Copper interstitials: maximum shift of a host atom and defect formation energy

This table contains calculated values of maximum shift of a host atom and defect formation energy for 11 copper interstitials. All calculations were done in UPET 0.3.1 using PET-OMat-S.

| crystal | crystal structure | defect | max. shift of a host atom (Å) | defect formation energy (eV) |
|---|---|---|---|---|
| CsAuSe | Cmcm | Cu interstitial, cell of 25 atoms | 0.7 | 1.07 |
| Ga5InAs5P | P3m1 | Cu interstitial, cell of 37 atoms | 0.1 | 1.26 |
| TaNbO5 | Pmm2 | Cu interstitial, cell of 29 atoms | 0.3 | 1.47 |
| Zn4CdTeS4 | R3m | Cu interstitial, cell of 31 atoms | 0.2 | 1.59 |
| Si | diamond | Cu interstitial, cell of 33 atoms | 0.1 | 1.61 |
| Nb2AsP | Imm2 | Cu interstitial, cell of 37 atoms | 0.3 | 1.87 |
| Na3LiI4 | P-43m | Cu interstitial, cell of 33 atoms | 0.3 | 1.88 |
| SnC | R3m | Cu interstitial, cell of 33 atoms | 0.1 | 2.27 |
| CdO | rock salt | Cu interstitial, cell of 33 atoms | 0.4 | 2.66 |
| FeS2 | Pnnm | Cu interstitial, cell of 25 atoms | 0.2 | 2.96 |
| MgO | wurtzite | Cu interstitial, cell of 37 atoms | 1.1 | 4.57 |

No clear relation between the maximum shift of a host atom and the defect formation energy can be seen in this table. The defect formation energy is highest for the Cu interstitial in MgO (4.57 eV) and lowest for the Cu interstitial in CsAuSe (1.07 eV).

Only neutral defects are considered, with energies given for exchange of atoms with the pure elements.